Results for crystals that contain gallium: density and maximum zone-centre phonon frequency without LO shift

The table lists the density and maximum zone-centre phonon frequency without LO shift of 13 crystals that contain gallium, calculated with PET-OMAD-S in UPET 0.3.1. The mean atomic mass requires no calculation, as the formula determines it.

| crystal | density (g/cm³) | mean atomic mass (u) | max. phonon at Γ, no LO shift (cm⁻¹) |
|---|---|---|---|
| Ga3B3Sb4As2 (Cm) | 5.8 | 73.21 | 577.14 |
| Y2GaInAs4 (P4/mmm) | 6.0 | 82.76 | 211.07 |
| GaAuS2 (I-42d) | 6.6 | 82.70 | 345.22 |
| YScGaN3 (I4mm) | 5.7 | 40.93 | 608.86 |
| ScGa2B3P6 (P3m1) | 3.5 | 33.56 | 719.46 |
| Ga4InAs5 (R3m) | 5.4 | 76.83 | 262.59 |
| GaMo6Bi (Pm-3) | 11.2 | 106.80 | 247.98 |
| Ga5AsP4 (Cm) | 4.4 | 54.74 | 369.66 |
| Ga2In4AsP5 (Pm) | 4.8 | 69.04 | 348.40 |
| GaIn2SbAs4 (I-4) | 5.3 | 90.10 | 226.76 |
| AlGaSbP (Pmm2) | 4.3 | 62.36 | 394.23 |
| GaIn3Sb2P2 (Cmm2) | 5.3 | 89.96 | 293.63 |
| AlGa2As2P (I-4m2) | 4.4 | 57.87 | 376.81 |

A higher maximum zone-centre phonon frequency without LO shift mostly goes with a lower mean atomic mass. The trend does not hold for Ga3B3Sb4As2 and Ga5AsP4. Although the maximum zone-centre phonon frequency without LO shift of Ga3B3Sb4As2 is higher (577.14 cm⁻¹ versus 369.66 cm⁻¹), its mean atomic mass, 73.21 u, is higher than that of Ga5AsP4, 54.74 u.